## Point defects in crystals that contain oxygen, calculated maximum shift of a host atom and outward shift of the neighbours

Listed below are 11 point defects in crystals that contain oxygen together with their maximum shift of a host atom and outward shift of the neighbours. All values were calculated with PBE using VASP 6.6.1.

| crystal | crystal structure | defect | max. shift of a host atom (Å) | mean outward shift of neighbours (Å) |
|---|---|---|---|---|
| ZrHfCd2O6 | R3 | Zr-on-Cd antisite (site 2 of 2), cell of 30 atoms | 0.59 | -0.39 |
| Sc2AlBiO6 | R3 | Bi vacancy, cell of 39 atoms | 0.35 | 0.02 |
| MgZnO2 | P3m1 | O vacancy (next to 4 Zn), cell of 31 atoms | 0.26 | -0.17 |
| ZnO | R3m | Zn vacancy, +1% biaxial strain in the (111) plane, cell of 31 atoms | 0.23 | 0.22 |
| BaTiO3 | P6_3/mmc | Ti vacancy (site 2 of 2), cell of 29 atoms | 0.20 | 0.16 |
| Cd2P2O7 | C2/m | O vacancy (site 1 of 3), cell of 32 atoms | 0.19 | -0.19 |
| Na2CuAgO4 | Amm2 | Cu-on-Ag antisite, +0.5% biaxial strain in the (100) plane, cell of 32 atoms | 0.17 | -0.15 |
| SiGeO4 | Pc | Si-on-Ge antisite, cell of 24 atoms | 0.16 | -0.13 |
| SnO2 | Cmmm | O vacancy (site 2 of 2), −2.4% biaxial strain in the (110) plane, cell of 23 atoms | 0.16 | -0.07 |
| Al2O3 | R-3 | Al vacancy (site 1 of 3), cell of 39 atoms | 0.15 | 0.14 |
| ZrHfO4 | P-4m2 | O vacancy (next to 2 Zr), cell of 23 atoms | 0.09 | -0.06 |

Among the listed crystals, the maximum shift of a host atom is largest for the Zr-on-Cd antisite in ZrHfCd2O6, at 0.59 Å, and smallest for the O vacancy in ZrHfO4, at 0.09 Å. In this table, outward shift of the neighbours and maximum shift of a host atom do not appear to be related in any clear way.